### Mean nearest-neighbour distance and density of crystals that contain arsenic

The table below holds 15 crystals that contain arsenic. Its columns give the mean nearest-neighbour distance and density. The values come from calculations with rev-vdW-DF2 in CP2K 2026.2. The column for mean atomic mass comes from the chemical formula alone.

```
crystal	mean nearest-neighbour distance (Å)	mean atomic mass (u)	density (g/cm³)
TaAs (wurtzite)	2.63	128	11.4
AsI3 (P-31m)	2.90	114	5.0
WAsBr (Pm)	2.60	113	8.8
Sn3As4 (P6_3/m)	2.70	94	4.6
Sn3As4 (I-43d)	2.71	94	5.4
In5As3P2 (R3m)	2.62	86	5.1
GaInAs2 (P-4m2)	2.56	84	5.2
Ga3SbAs2 (Imm2)	2.52	80	5.1
NiAs2 (Pnnm)	2.37	70	6.9
ScInAsCl (R3m)	2.64	68	3.8
Al5InAs6 (P3m1)	2.50	58	4.0
AlBAs2 (P-62m)	2.09	47	3.7
Al4As3P (P-43m)	2.43	45	3.3
Al2Ga2AsN3 (P3m1)	2.00	39	4.5
B2AsN (P-4m2)	1.79	28	4.7
```

- AsI3 has the largest mean nearest-neighbour distance here, 2.90 Å. B2AsN has the smallest, 1.79 Å.
- Crystals with a larger mean nearest-neighbour distance mostly have a higher mean atomic mass as well. This is a tendency, not a strict rule.
- One exception is Sn3As4 (I-43d) against TaAs. Sn3As4 (I-43d) has the larger mean nearest-neighbour distance (2.71 Å against 2.63 Å). Yet its mean atomic mass is lower: 94 u against 128 u.
- We see the same break with ScInAsCl and WAsBr. For ScInAsCl, the mean nearest-neighbour distance is 2.64 Å. For WAsBr, it is 2.60 Å. So ScInAsCl has the larger mean nearest-neighbour distance of the two. Still, its mean atomic mass is lower: 68 u for ScInAsCl and 113 u for WAsBr.
- WAsBr and ScInAsCl have nearly the same mean nearest-neighbour distance: 2.60 Å and 2.64 Å. Their mean atomic mass differs clearly: 113 u against 68 u.